## Crystals that contain silicon: calculated bulk modulus and minimum optical phonon frequency

This table gives the bulk modulus and minimum optical phonon frequency of 10 crystals that contain silicon. Every value was computed with MACE-MPA-0 using MACE.

| crystal | structure | bulk modulus (GPa) | min. optical phonon at Γ (cm⁻¹) |
|---|---|---|---|
| TiCo2RuSi8 | Pmm2 | 153.3 | 82 |
| ScHfSi | P6_3/mmc | 108.9 | 106 |
| ZnSiO3 | R32 | 204.7 | 73 |
| NbSi4C5 | R3m | 195.0 | 88 |
| ZrHfSiGeSe8 | I-4 | 61.4 | 48 |
| TaVSi2 | R-3m | 121.6 | 149 |
| VPt2Si3 | Pmc2_1 | 172.7 | 49 |
| La3Si2N3O4 | Immm | 169.2 | 75 |
| Fe4Si3Sn | R3 | 151.7 | 127 |
| CaZrNi6Si4 | P6/mmm | 134.9 | 69 |

Here, minimum optical phonon frequency and bulk modulus show no consistent connection. Among all entries, ZnSiO3 shows the highest bulk modulus (204.7 GPa) and ZrHfSiGeSe8 the lowest (61.4 GPa).